### Calculated change in volume per atom and distance to the site's neighbours of carbon-doped crystals

The table below lists the change in volume per atom and distance to the site's neighbours of 9 carbon-doped crystals, all of which were calculated with SevenNet-l3i5 in SevenNet.

```
crystal   crystal structure                                                              defect  change in volume (%)  mean distance to neighbours (Å)
Al4SbP3                 R3m                                           C-doped, cell of 32 atoms                -3.560                           2.0621
Si9Ge                   I-4                                           C-doped, cell of 40 atoms                -3.022                           2.0066
SiGe                   Imm2  C-doped, −1.2% biaxial strain in the (110) plane, cell of 32 atoms                -2.267                           1.9754
BaMn2P2              I4/mmm                                           C-doped, cell of 25 atoms                -1.570                           1.9853
Zr3Sn3N8               R-3m                                           C-doped, cell of 28 atoms                 0.154                           2.1799
Ge2SnN4                Imma                                           C-doped, cell of 28 atoms                 0.271                           2.0482
Sc2InN3                Immm                                           C-doped, cell of 30 atoms                 0.426                           2.2980
TaNb3PN3                 Pm                                           C-doped, cell of 32 atoms                 0.435                           2.3194
ScGaN2                 R-3m                                           C-doped, cell of 28 atoms                 0.457                           2.1914
```

Of all the entries, C-doped ScGaN2 shows the largest change in volume per atom, namely 0.457 %, and C-doped Al4SbP3 the smallest, namely -3.560 %. The table suggests that a larger distance to the site's neighbours goes, more often than not, with a larger change in volume per atom. Against this trend, C-doped Al4SbP3 combines a larger distance to the site's neighbours than C-doped BaMn2P2 (2.0621 Å versus 1.9853 Å) with a change in volume per atom that is smaller (-3.560 % versus -1.570 %). For the rest of the table the mean change in volume per atom is -2.605 %, whereas for the 5 crystals that contain nitrogen it is 0.349 %.